### Calculated surface energy and mean nearest-neighbour distance of films that contain molybdenum

Here you'll find 12 films that contain molybdenum. For each, the surface energy and mean nearest-neighbour distance were calculated with PET-MAD-S 1.6 in UPET.

```
crystal,crystal structure,film,surface energy (J/m²),mean nearest-neighbour distance (Å)
Ta2Mo5(001),I4/mmm,11.1 Å,3.65,2.700
W2Mo5(0001),R-3m,6.3 Å,3.36,2.595
NbMo5(100),P2/m,5.5 Å,3.16,2.523
MoB(110),I4_1/amd,6.5 Å,2.69,2.008
Ti2Mo3(100),C2/m,19.0 Å,2.58,2.639
MoP(11-20),WC type,6.5 Å,2.51,2.401
NbAlMo(11-20),P3m1,11.3 Å,2.40,2.648
W2MoSi5Ge(010),Fmm2,6.8 Å,2.36,2.542
Nb2MoN3(100),Cmcm,13.1 Å,2.31,2.149
MoSi2(001),I4/mmm,3.9 Å,2.08,2.494
TaMoO4(001),P2_1/c,7.4 Å,1.35,1.937
HfMoO5(010),Cm,9.6 Å,0.35,1.855
```

The surface energy and the mean nearest-neighbour distance mostly move together, so a higher surface energy usually means a larger mean nearest-neighbour distance. Compare NbMo5(100) with NbAlMo(11-20). Although the surface energy of NbMo5(100) is higher (3.16 J/m² against 2.40 J/m²), its mean nearest-neighbour distance is smaller, at 2.523 Å against 2.648 Å. A further case is MoB(110) compared with W2MoSi5Ge(010). With 2.69 J/m² against 2.36 J/m², the surface energy of MoB(110) is higher, yet its mean nearest-neighbour distance is smaller: 2.008 Å for MoB(110) and 2.542 Å for W2MoSi5Ge(010). Among these, Ta2Mo5(001) has the largest mean nearest-neighbour distance (2.700 Å) and HfMoO5(010) has the smallest mean nearest-neighbour distance (1.855 Å).